Computed effective hole mass and band gap for crystals that contain germanium

We consider 6 crystals that contain germanium. Their effective hole mass and band gap were calculated at the TASK level with GPAW and are listed in the table. The crystal structures had been relaxed with r2SCAN before these calculations. Unlike the other columns, the mean atomic mass is fixed by the formula and was not calculated.

| crystal | structure | mean atomic mass (u) | hole mass (mₑ) | band gap (eV) |
|---|---|---|---|---|
| SiGe2SnO8 | Pm | 35.00 | 1.458 | 3.415 |
| ZrSi2Ge4SnO16 | Cm | 33.86 | 1.438 | 3.650 |
| Si2GeSnO8 | P-1 | 31.29 | 1.392 | 4.281 |
| Sr2SiGeN4 | I-4 | 41.50 | 1.320 | 4.860 |
| Ba2SiGeN4 | I-4 | 53.93 | 1.006 | 3.483 |
| Ge4Sn3Te6Se | Cm | 106.52 | 0.201 | 0.593 |

In general, the mean atomic mass is lower where the effective hole mass is larger, with some exceptions. Compared with Si2GeSnO8, SiGe2SnO8 has a larger effective hole mass (1.458 mₑ versus 1.392 mₑ) but a mean atomic mass that is higher (35.00 u versus 31.29 u), contrary to the general tendency. The 3 crystals that contain oxygen have a mean effective hole mass of 1.429 mₑ, the others one of 0.842 mₑ. The values of the effective hole mass span a range between Ge4Sn3Te6Se, at 0.201 mₑ, and SiGe2SnO8, at 1.458 mₑ.